Below you will find 9 iridium-doped crystals with their substitution energy, distance to the site's neighbours, density of states near the Fermi level and change in volume per atom, all of them computed with HSE06 in the unnamed plane-wave code.

| crystal | crystal structure | defect | substitution energy (eV) | mean distance to neighbours (Å) | DOS within 0.4 eV of the Fermi level (states/eV per atom) | change in volume (%) |
|---|---|---|---|---|---|---|
| TiPt3 | Cu3Au type | Ir-doped, cell of 32 atoms | 0.08 | 2.7424 | 0.26 | -0.315 |
| AgPt3 | Cu3Au type | Ir-doped, cell of 32 atoms | 0.72 | 2.7745 | 0.60 | -0.192 |
| CoSi2 | fluorite | Ir-doped, cell of 24 atoms | -0.64 | 2.4241 | 0.26 | 2.667 |
| TaAlCo2 | Heusler | Ir-doped, cell of 32 atoms | -1.20 | 2.6313 | 0.16 | 1.315 |
| Ti | hcp | Ir-doped, cell of 36 atoms | -1.09 | 2.8605 | 0.75 | -0.940 |
| AlFeCo2 | Heusler | Ir-doped, cell of 32 atoms | -1.24 | 2.5339 | 0.38 | 1.817 |
| Hf4Co7Ge6 | Im-3m | Ir-doped, cell of 34 atoms | -1.84 | 2.5423 | 0.35 | 0.920 |
| Al6CoRh2Ru3 | Cmmm | Ir-doped, cell of 48 atoms | -1.72 | 2.5948 | 0.27 | 0.556 |
| Ru | hcp | Ir-doped, cell of 36 atoms | -0.22 | 2.6630 | 0.60 | 0.153 |

Looking down the columns, the crystals with the larger distance to the site's neighbours usually have the smaller change in volume per atom. Compare Ir-doped AgPt3 and Ir-doped TiPt3: the distance to the site's neighbours is larger for Ir-doped AgPt3 (2.7745 Å, against 2.7424 Å), but the change in volume per atom is larger (-0.192 %, against -0.315 %). The energies refer to neutral defects, with the pure elements as the source and sink for atoms.